**Refractive index and volume per atom, crystals of two elements**

The table below holds refractive index and volume per atom for 17 crystals of two elements. All values were calculated with r2SCAN+D4 using the unnamed code.

```
crystal             long-wavelength refractive index  volume per atom (Å³)
RbCl (rock salt)                                1.50                35.773
In2Te5 (I4/m)                                   3.47                34.938
AcBr3 (P6_3/m)                                  1.94                33.341
SiSe2 (C222_1)                                  2.45                28.026
InSe (Pnnm)                                     3.20                26.766
MgSe (R3m)                                      2.06                26.041
MgSe (zinc blende)                              2.06                26.038
AlAs (zinc blende)                              2.86                22.661
MgSe (NiAs type)                                2.41                20.311
MgSe (rock salt)                                2.40                20.244
SrO (rock salt)                                 1.88                17.059
SiO2 (C222_1)                                   1.48                14.441
CaO (rock salt)                                 1.88                13.686
GaN (zinc blende)                               2.34                11.261
GaN (P6_3/mmc)                                  2.43                11.072
AlN (zinc blende)                               2.06                10.348
SiO2 (Pa-3)                                     1.93                 7.266
```

Of all entries, RbCl has the largest volume per atom and SiO2 (Pa-3) the smallest (35.773 Å³ and 7.266 Å³). Refractive index versus volume per atom: no discernible pattern. Mean volume per atom: 10.894 Å³ for the 3 crystals that contain nitrogen, 23.328 Å³ for the others.